This section reports calculated change in volume per atom and distance to the site's neighbours for 15 point defects in crystals that contain aluminium. All values were obtained with PBE as implemented in GPAW.

```
crystal   crystal structure                      defect  change in volume (%)  mean distance to neighbours (Å)
SrAl4                I4/mmm  Ca-doped, cell of 25 atoms                −1.009                             3.48
Al4CuAu                Cmme                    12.5% Cd                 3.173                             3.05
Na3AlP2                Ibam                      25% Te                10.808                             2.85
Mn2Al5               P4/mbm                      25% Zn                 2.920                             2.78
HfAlPd         half-Heusler                      25% Ag                 1.058                             2.73
Al4Ni3Pt                 R3                      25% Ga                 0.634                             2.72
BaAl4                I4/mmm                       5% Si                −0.483                             2.65
AlGa2Sb3               P3m1                    12.5% Zn                −0.543                             2.65
Al2SbP                P-4m2  Ge-doped, cell of 32 atoms                 0.450                             2.61
Ga3AlAs4                 Cm  Ge-doped, cell of 32 atoms                 0.739                             2.54
AlGa5As6               C222  Ge-doped, cell of 24 atoms                 1.409                             2.54
Al2Cu          antifluorite                    12.5% Co                −0.566                             2.42
AlGa2P3                P3m1                      25% Si                −1.795                             2.31
Al2O3                  R-3c  Cd-doped, cell of 40 atoms                 3.257                             2.18
ScAl5N6                 R32                     8.33% C                 1.427                             2.07
```

No clear relation between the distance to the site's neighbours and the change in volume per atom can be seen in this table. At the two ends of the range in change in volume per atom are AlGa2P3 with 25% Si, with −1.795 %, and Na3AlP2 with 25% Te, with 10.808 %.